## Band gaps of crystals that contain aluminium

We used GPAW with LDA to calculate the band gaps of 15 crystals that contain aluminium. The table shows what came out. The structures we used were relaxed beforehand with a different method, PBE. Only the mean atomic mass is not a calculated result here. It follows from the formula alone.

| crystal | structure | mean atomic mass (u) | band gap (eV) |
|---|---|---|---|
| GaAlP2 | R3m | 39.7 | 1.488 |
| Al2SbAs | R3m | 62.7 | 0.241 |
| Al2SbAs | P-4m2 | 62.7 | 0.968 |
| ScAl3O6 | Cm | 22.2 | 4.194 |
| AlGaIn2Sb4 | P3m1 | 101.7 | 0.000 |
| LuAlO3 | R32 | 50.0 | 4.046 |
| YAl4N5 | Immm | 26.7 | 1.468 |
| AlGa2Cu3O6 | C2/m | 37.8 | 1.123 |
| AlInS3 | R-3 | 47.6 | 1.036 |
| Ta4AlGeC2 | P-6m2 | 105.9 | 0.000 |
| AlGa2As2P | Imm2 | 57.9 | 0.893 |
| Al2GaSb2As | P3m1 | 73.7 | 0.000 |
| Al4Sb2AsP | Cm | 57.2 | 0.877 |
| AlSb3As2P2 | Pmm2 | 75.5 | 0.000 |
| Al2Ga2As2PN | Cm | 48.5 | 0.373 |

For the 3 crystals in the table that contain oxygen, the mean band gap comes to 3.121 eV. For all the others it is 0.612 eV. In general, the band gap goes down as the mean atomic mass goes up, although not in every case. This does not hold for Al2SbAs (P-4m2) and Al2Ga2As2PN, though: the mean atomic mass of Al2SbAs (P-4m2) is higher (62.7 u compared with 48.5 u), yet its band gap is larger than that of Al2Ga2As2PN (0.968 eV compared with 0.373 eV).